**Table of crystals of space group P3m1 that contain phosphorus with band gap, volume per atom, formation energy and density**

This table covers 8 crystals of space group P3m1 that contain phosphorus. It shows the band gap, volume per atom, formation energy and density of each. The values were computed with MS2, using GPAW 26.7.0.

| crystal | band gap (eV) | volume per atom (Å³) | formation energy (eV/atom) | density (g/cm³) |
|---|---|---|---|---|
| AlSiP | 1.47 | 20.48 | -0.46 | 2.325 |
| Al3AsP2 | 1.72 | 21.30 | -0.71 | 2.829 |
| AlGeP | 0.98 | 21.37 | -0.45 | 3.382 |
| Al3As2P | 1.74 | 22.11 | -0.65 | 3.276 |
| Ga3As2P | 1.21 | 22.21 | -0.36 | 4.860 |
| Al2InAsP2 | 0.97 | 22.83 | -0.52 | 3.706 |
| AlGaSbP | 0.00 | 24.74 | -0.25 | 4.186 |
| In3As2P | 0.29 | 27.28 | -0.23 | 5.329 |

- Crystals with a larger volume per atom mostly have a higher density as well. This is a tendency, not a strict rule.
- An exception: Al3As2P has a volume per atom of 22.11 Å³, above the 21.37 Å³ of AlGeP. Its density, 3.276 g/cm³, is lower than the 3.382 g/cm³ of AlGeP.
- Density equals mean atomic mass over volume per atom. For mass in u and volume in Å³, the factor 1.6605 converts the ratio to g/cm³.
- Al3As2P and Ga3As2P have nearly the same volume per atom, 22.11 Å³ and 22.21 Å³. Their density differs clearly, 3.276 g/cm³ against 4.860 g/cm³.